### Calculated distance to the site's neighbours and change in volume per atom for point defects in crystals that contain nitrogen

Below are 9 point defects in crystals that contain nitrogen. For each, distance to the site's neighbours and change in volume per atom were computed with SevenNet-l3i5 in SevenNet.

```json
[
  {"crystal": "TaNb6N7", "crystal structure": "P-6m2", "defect": "14.3% F", "mean distance to neighbours (Å)": 2.58, "change in volume (%)": 15.847},
  {"crystal": "ZrHfCN", "crystal structure": "R3m", "defect": "25% Pb", "mean distance to neighbours (Å)": 2.47, "change in volume (%)": 3.809},
  {"crystal": "TaNO", "crystal structure": "P2_1/c", "defect": "As-doped, cell of 24 atoms", "mean distance to neighbours (Å)": 2.37, "change in volume (%)": 2.850},
  {"crystal": "Si3N4", "crystal structure": "Fd-3m", "defect": "Ga-doped, cell of 28 atoms", "mean distance to neighbours (Å)": 1.92, "change in volume (%)": 2.254},
  {"crystal": "ScTaN2", "crystal structure": "P6_3/mmc", "defect": "Y-doped, cell of 32 atoms", "mean distance to neighbours (Å)": 2.29, "change in volume (%)": 1.325},
  {"crystal": "Ge3N4", "crystal structure": "P31c", "defect": "V-doped, cell of 28 atoms", "mean distance to neighbours (Å)": 1.87, "change in volume (%)": 0.830},
  {"crystal": "Si3Ge3N8", "crystal structure": "P31c", "defect": "Al-doped, cell of 28 atoms", "mean distance to neighbours (Å)": 1.86, "change in volume (%)": 0.529},
  {"crystal": "ZrN", "crystal structure": "Immm", "defect": "6.25% Hf, +3% biaxial strain in the (110) plane", "mean distance to neighbours (Å)": 2.26, "change in volume (%)": -0.192},
  {"crystal": "Zr5TiN6", "crystal structure": "P-6m2", "defect": "5% Nb", "mean distance to neighbours (Å)": 2.28, "change in volume (%)": -0.567}
]
```

Where the distance to the site's neighbours is larger, the change in volume per atom is mostly larger too. One exception is Zr5TiN6 with 5% Nb. Its distance to the site's neighbours is larger than that of V-doped Ge3N4, 2.28 Å against 1.87 Å. Yet its change in volume per atom is smaller, −0.567 % against 0.830 %. The largest change in volume per atom belongs to TaNb6N7 with 14.3% F (15.847 %), and the smallest change in volume per atom to Zr5TiN6 with 5% Nb (−0.567 %).